**Calculated estimated Vickers hardness and Debye temperature for crystals that contain antimony**

Calculated estimated Vickers hardness and Debye temperature for 12 crystals that contain antimony are tabulated here. Method: MACE-MPA-0+D3(BJ), program: MACE 0.3.16.

| crystal | structure | estimated Vickers hardness (GPa) | elastic Debye temperature (K) |
|---|---|---|---|
| Al4Ga2Sb3AsP2 | P1 | 4.99 | 320 |
| Ga2SbAs | Pmc2_1 | 4.63 | 267 |
| AlGa2SbAs2 | Imm2 | 4.41 | 279 |
| AlGa5Sb4As2 | C2 | 4.22 | 256 |
| Al2GaBSb4 | Pm | 4.08 | 263 |
| GaSb | wurtzite | 4.07 | 239 |
| Al3In3Sb2As2P2 | Cm | 4.00 | 268 |
| In3SbP2 | Cc | 3.45 | 231 |
| In5SbAs2P2 | I-4m2 | 3.22 | 220 |
| Ga2In2Sb3As | Pmm2 | 3.15 | 207 |
| GaIn4Sb3As2 | Cm | 2.87 | 196 |
| AlGaIn8Sb10 | Cm | 2.80 | 189 |

Of all entries, Al4Ga2Sb3AsP2 has the highest Debye temperature at 320 K, while AlGaIn8Sb10 has the lowest at 189 K. Crystals with a higher Debye temperature mostly have a higher estimated Vickers hardness.

Not every pair follows this. For Al3In3Sb2As2P2 the Debye temperature is 268 K, for AlGa5Sb4As2 it is 256 K, yet the estimated Vickers hardness of Al3In3Sb2As2P2, at 4.00 GPa, is lower than the 4.22 GPa of AlGa5Sb4As2. Crystals that contain indium, 6 in all, show a mean Debye temperature of 218 K. For the others the mean is 271 K.

Some of these crystals exist only on paper, and the calculations do not tell which of them can be made.